For 16 elemental crystals, the Drude plasma energy, volume per atom and product of resistivity and mean free path were calculated with PBEsol using VASP, and the values are given below.

| crystal | Drude plasma energy (eV) | volume per atom (Å³) | resistivity × mean free path (×10⁻¹⁶ Ω m²) |
|---|---|---|---|
| Y (R-3m) | 3.420 | 30.844 | 13.693 |
| Zr (hcp) | 4.146 | 22.480 | 12.469 |
| Li (Cmcm) | 6.484 | 20.079 | 9.745 |
| Li (R-3m) | 6.519 | 20.070 | 9.570 |
| Li (fcc) | 6.650 | 20.033 | 9.337 |
| Ag (bcc) | 9.276 | 16.745 | 8.124 |
| W (bcc) | 7.766 | 15.710 | 7.970 |
| Mo (bcc) | 8.831 | 15.362 | 5.870 |
| Hf (fcc) | 6.653 | 21.509 | 5.867 |
| Cr (bcc) | 7.373 | 11.124 | 5.674 |
| Ru (R-3m) | 7.611 | 13.350 | 5.495 |
| Pd (R-3m) | 6.058 | 14.569 | 4.637 |
| Ru (hcp) | 8.907 | 13.313 | 4.581 |
| Pt (Cmcm) | 8.322 | 15.120 | 3.885 |
| Pt (hcp) | 8.300 | 15.107 | 3.860 |
| Tc (fcc) | 10.649 | 14.041 | 3.430 |

A tendency is seen for the volume per atom to rise with the product of resistivity and mean free path: a larger product of resistivity and mean free path mostly goes with a larger volume per atom. This tendency is not followed by Cr and Pt (hcp). Although Cr has the larger product of resistivity and mean free path (5.674 ×10⁻¹⁶ Ω m², compared with 3.860 ×10⁻¹⁶ Ω m² for Pt (hcp)), its volume per atom of 11.124 Å³ is smaller than the 15.107 Å³ of Pt (hcp). The smallest volume per atom was calculated for Cr and the largest for Y, with values of 11.124 Å³ and 30.844 Å³ respectively.